This table covers 9 films that contain nitrogen. For each it gives minimum direct gap, electron affinity and ionisation energy, as calculated with PBE using SIESTA 5.4.2. Before these calculations, all crystal structures had been relaxed with PBEsol.

```
crystal         crystal structure    film  minimum direct gap (eV)  electron affinity (eV)  ionisation energy (eV)
AlN(11-20)               wurtzite   7.8 Å                     2.85                    2.79                    5.64
Y2Sc2InN5(110)               I4mm   7.0 Å                     0.94                    2.25                    3.19
Sc2AlN3(100)               Cmc2_1  16.0 Å                     0.96                    1.34                    2.30
YSc2N3(110)                I4/mmm   4.6 Å                     0.33                    2.33                    2.66
ScGaN2(11-20)                P3m1   8.4 Å                     1.95                    2.15                    4.07
Ca2NCl(11-20)                R-3m   7.2 Å                     1.56                    0.73                    2.27
MgSiN2(100)                Pna2_1   7.9 Å                     2.33                    2.36                    4.61
AlGaAsN(11-20)               P3m1   7.1 Å                     0.60                    4.25                    4.85
InN(10-10)               wurtzite   6.1 Å                     0.79                    4.28                    5.07
```

Of these crystals, AlN(11-20) has the highest ionisation energy, at 5.64 eV. Ca2NCl(11-20) has the lowest ionisation energy, at 2.27 eV. Crystals with a higher ionisation energy mostly have a larger electron affinity too. Compare ScGaN2(11-20) and YSc2N3(110). The ionisation energy is higher for ScGaN2(11-20) (4.07 eV) than for YSc2N3(110) (2.66 eV). The electron affinity is smaller for ScGaN2(11-20) (2.15 eV) than for YSc2N3(110) (2.33 eV).